## Crystals that contain tungsten: calculated Debye temperature, volume per atom and elastic constant C11

We calculated the Debye temperature, volume per atom and elastic constant C11 of 18 crystals that contain tungsten with MACE-MPA-0 as implemented in MACE, and the table that follows reports the values obtained. The column giving the mean atomic mass is determined by the formula of each crystal rather than by the calculations.

| crystal | elastic Debye temperature (K) | volume per atom (Å³) | C11 (GPa) | mean atomic mass (u) |
|---|---|---|---|---|
| W3Mo5N8 (P-6m2) | 661.8 | 9.9 | 723.53 | 71.5 |
| TiNbWC3 (P3m1) | 640.0 | 10.6 | 541.31 | 60.1 |
| TaNb2WC4 (P4/mmm) | 591.8 | 11.1 | 701.72 | 74.8 |
| NbCr2WN2 (P4/nmm) | 468.1 | 11.0 | 446.58 | 68.1 |
| AlWN2 (P3m1) | 431.0 | 11.1 | 345.78 | 59.7 |
| ZrAlWC (P6_3mc) | 416.6 | 14.9 | 262.15 | 78.5 |
| HfVWC2 (R3m) | 415.3 | 12.0 | 418.12 | 87.5 |
| AlW4C3 (P6_3/mmc) | 401.6 | 11.7 | 402.25 | 99.8 |
| HfW2N3 (I4/mmm) | 377.6 | 11.1 | 500.23 | 98.0 |
| Co3AgW2 (R-3m) | 371.3 | 13.3 | 382.37 | 108.7 |
| AlRu2W (Heusler) | 366.8 | 14.2 | 355.43 | 103.2 |
| TiW2 (CdI2 type) | 343.1 | 16.1 | 373.66 | 138.5 |
| FeW3 (Fm-3m) | 329.4 | 15.0 | 382.06 | 151.8 |
| TiTaRuW (F-43m) | 321.6 | 15.9 | 377.50 | 128.4 |
| Ta2CoW (Heusler) | 307.7 | 15.7 | 368.27 | 151.2 |
| PtW3 (Pm-3n) | 274.1 | 15.5 | 541.97 | 186.7 |
| TiTaW2 (P4/mmm) | 270.1 | 16.6 | 286.08 | 149.1 |
| WAs2 (P6_3/mmc) | 234.9 | 18.9 | 173.37 | 111.2 |

The calculated elastic constant C11 reaches its largest value for W3Mo5N8, namely 723.53 GPa, and its smallest for WAs2, namely 173.37 GPa. A general tendency emerges from the data, in that a smaller volume per atom is usually found in crystals with a higher elastic constant C11. Not all crystals follow the trend, as PtW3 and AlWN2 show. The elastic constant C11 is higher for PtW3 (541.97 GPa versus 345.78 GPa), but the volume per atom of PtW3, 15.5 Å³, is larger than that of AlWN2, 11.1 Å³. The same kind of deviation also occurs for TiW2 relative to ZrAlWC, where a higher elastic constant C11 (373.66 GPa versus 262.15 GPa) is accompanied by a volume per atom that is larger (16.1 Å³ versus 14.9 Å³). Although the elastic constant C11 is almost identical for TiNbWC3 (541.31 GPa) and PtW3 (541.97 GPa), their volume per atom differs markedly, at 10.6 Å³ against 15.5 Å³. The 3 crystals that contain niobium have a mean elastic constant C11 of 563.20 GPa, while the remaining crystals average 392.85 GPa.